Calculations with RPBE in PySCF 2.15.1 provided the band gaps of 13 crystals that contain aluminium, which are listed in the table below. Before these calculations, all structures were relaxed with PBEsol. The column with the mean atomic mass is derived from the formula and not from any calculation.

```
crystal              mean atomic mass (u)  band gap (eV)
AlAgAu (R3m)                          111          0.000
AlIn2Sb3 (Cc)                         104          0.356
InAlSb2 (P3m1)                         96          0.582
Al2PtRh (P4/mmm)                       88          0.000
AlAgSe2 (I-42d)                        73          1.313
LaAl2 (cubic Laves)                    64          0.000
Al3SbAs2 (P3m1)                        59          0.739
AlAs (zinc blende)                     51          1.589
TiAlCo2 (P4/mmm)                       48          0.000
AlGa2InS6 (R3)                         47          0.984
Al3As2P (P3m1)                         44          1.522
AlAgO2 (P6_3/mmc)                      42          1.659
AlCuO2 (P6_3/mmc)                      31          1.944
```

Crystals with a larger band gap tend to have a lower mean atomic mass. The comparison of AlAgSe2 with TiAlCo2 departs from the trend: the band gap is 1.313 eV for AlAgSe2 and 0.000 eV for TiAlCo2, but the mean atomic mass is 73 u and 48 u, so AlAgSe2 has the higher value. Likewise, InAlSb2 has a larger band gap than LaAl2 (0.582 eV versus 0.000 eV), while its mean atomic mass is higher, at 96 u against 64 u.